For 12 films with (010) faces that contain oxygen, the surface energy and mean nearest-neighbour distance given below were computed with MACE at the MACE-MPA-0 level.

```
crystal,crystal structure,film,surface energy (J/m²),mean nearest-neighbour distance (Å)
SiO2(010),Cc,8.8 Å,1.7,1.583
AlGaCu2O4(010),C2/m,4.4 Å,1.1,1.843
KTlO(010),C2/m,7.2 Å,0.2,2.419
Ga2SiGeO7(010),Cm,4.1 Å,1.7,1.785
CuWO4(010),P2/c,16.6 Å,0.8,1.893
MgSn2O3(010),P2_1/m,8.0 Å,0.5,2.064
AlInO3(010),Cc,9.1 Å,1.2,1.815
Ti2N2O(010),Cc,10.3 Å,1.3,1.892
MgZn2O3(010),Imm2,4.8 Å,1.0,1.913
Mg2CdO3(010),Immm,8.9 Å,0.5,2.160
Sr2CuO3(010),Immm,8.0 Å,0.9,2.113
LaCO(010),C2/m,7.9 Å,0.9,1.954
```

The mean nearest-neighbour distance generally runs counter to the surface energy, being smaller in crystals whose surface energy is higher. A counterexample is given by Sr2CuO3(010) and CuWO4(010). With a surface energy of 0.9 J/m², Sr2CuO3(010) exceeds CuWO4(010) (0.8 J/m²) in this respect, but its mean nearest-neighbour distance, 2.113 Å, is larger than the 1.893 Å found for CuWO4(010). The mean surface energy is 0.7 J/m² for the 3 crystals that contain magnesium and 1.1 J/m² for all others.